# Computed defect formation energy and outward shift of the neighbours of aluminium vacancies in crystals that contain silver

The table lists 7 aluminium vacancies in crystals that contain silver with their defect formation energy and outward shift of the neighbours. We calculated these values with PBE, using VASP.

```
crystal      crystal structure                                                                               defect  defect formation energy (eV)  mean outward shift of neighbours (Å)
Al3Ag                   P4/mmm  Al vacancy (next to 12 Al), −1% biaxial strain in the (001) plane, cell of 31 atoms                           0.8                                 −0.04
LiAlAg2                Heusler                                                         Al vacancy, cell of 31 atoms                           1.3                                 −0.04
TiTaAl3Ag                 Amm2                                           Al vacancy (site 2 of 3), cell of 35 atoms                           2.3                                 −0.02
Al5Cu2AgIr2                 Cm                     Al vacancy (next to 2 Ag, 2 Al, 3 Cu and 3 Ir), cell of 29 atoms                           2.1                                 −0.02
AlAg                      R-3m                                                         Al vacancy, cell of 31 atoms                           0.6                                 −0.02
Ta2Al5Ag                P4/mmm                                 Al vacancy (next to 8 Al and 4 Ta), cell of 31 atoms                           2.8                                 −0.02
Al5AgS8                  F-43m                                           Al vacancy (6-fold site), cell of 27 atoms                           5.0                                  0.03
```

The defect formation energy spans from 0.6 eV for the Al vacancy in AlAg to 5.0 eV for the Al vacancy in Al5AgS8. Crystals with a higher defect formation energy tend to have a larger outward shift of the neighbours. The trend is not strict. An exception appears for the Al vacancy in LiAlAg2 and the Al vacancy in AlAg. Their defect formation energies are 1.3 eV and 0.6 eV, so the defect formation energy of the Al vacancy in LiAlAg2 is higher. Their outward shifts of the neighbours are −0.04 Å and −0.02 Å, so the outward shift of the neighbours of the Al vacancy in LiAlAg2 is smaller.

The defects are neutral. Their energies refer to atoms exchanged with the pure elements.